**Computed outward shift of the neighbours, maximum gap near the Fermi level and maximum shift of a host atom for point defects in crystals that contain aluminium**

Calculations with PBEsol in VASP 6.6.1 gave the outward shift of the neighbours, maximum gap near the Fermi level and maximum shift of a host atom of 19 point defects in crystals that contain aluminium, which are listed in the table.

\begin{tabular}{lrrrrr}
\hline
crystal & crystal structure & defect & mean outward shift of neighbours (Å) & max. gap near the Fermi level (eV) & max. shift of a host atom (Å) \\
\hline
AlGa2P3 & I-4m2 & Ga-on-Al antisite, cell of 30 atoms & -0.01 & 1.48 & 0.0 \\
Al2Ga2AsP3 & Pm & Al-on-Ga antisite (site 4 of 4), cell of 32 atoms & 0.00 & 1.18 & 0.0 \\
AlN & rock salt & N vacancy, +0.8\% biaxial strain in the (111) plane, cell of 31 atoms & 0.00 & 3.07 & 0.0 \\
Al4GaN5 & R-3m & N vacancy (site 2 of 3), cell of 39 atoms & 0.01 & 1.93 & 0.0 \\
Ga3AlN4 & P-43m & Ga-on-Al antisite, cell of 32 atoms & 0.05 & 2.19 & 0.0 \\
Al2GaInO6 & R3 & Al-on-Ga antisite, cell of 40 atoms & -0.06 & 3.21 & 0.1 \\
Zn2Al3GaO8 & R-3m & Zn vacancy, cell of 27 atoms & 0.09 & 3.41 & 0.1 \\
AlGaIn2P4 & I-4 & In-on-Al antisite, cell of 32 atoms & 0.13 & 1.34 & 0.1 \\
Sc3AlN4 & P-43m & Al-on-Sc antisite, cell of 32 atoms & -0.14 & 2.46 & 0.1 \\
Al3Sb2As & Imm2 & As-on-Sb antisite, cell of 30 atoms & -0.15 & 1.02 & 0.2 \\
Al3InO6 & R3 & Al vacancy (site 2 of 3), cell of 39 atoms & 0.18 & 3.60 & 0.2 \\
GaAlP2 & P3m1 & Al vacancy (site 1 of 3), cell of 35 atoms & -0.22 & 0.87 & 0.2 \\
ScAlGa2O6 & R3 & Ga vacancy (site 2 of 2), cell of 39 atoms & 0.19 & 3.78 & 0.2 \\
Al3Ga2As5 & R3m & Al vacancy (site 2 of 3), cell of 29 atoms & -0.28 & 0.56 & 0.3 \\
Al4GaP5 & Cm & P vacancy (site 2 of 5), cell of 29 atoms & -0.22 & 1.00 & 0.4 \\
Al2GaSb3 & Cm & Ga vacancy, cell of 35 atoms & -0.31 & 0.51 & 0.4 \\
Al2SbAs & R3m & Al vacancy (next to 3 As and 1 Sb), cell of 27 atoms & -0.22 & 0.74 & 0.5 \\
AlPS4 & I-4 & S vacancy, cell of 29 atoms & -0.31 & 2.18 & 0.6 \\
Al4SbAs2P & I-4 & As vacancy (site 1 of 2), cell of 31 atoms & -0.14 & 0.21 & 0.8 \\
\hline
\end{tabular}

A larger outward shift of the neighbours tended to go with a larger maximum gap near the Fermi level. The In-on-Al antisite in AlGaIn2P4 and the Al-on-Ga antisite in Al2GaInO6 went against this tendency. The In-on-Al antisite in AlGaIn2P4 had the larger outward shift of the neighbours (0.13 Å against -0.06 Å), yet its maximum gap near the Fermi level (1.34 eV) was smaller than that of the Al-on-Ga antisite in Al2GaInO6 (3.21 eV). For the 4 entries that contain oxygen, the mean outward shift of the neighbours came to 0.10 Å. For the others it came to -0.12 Å.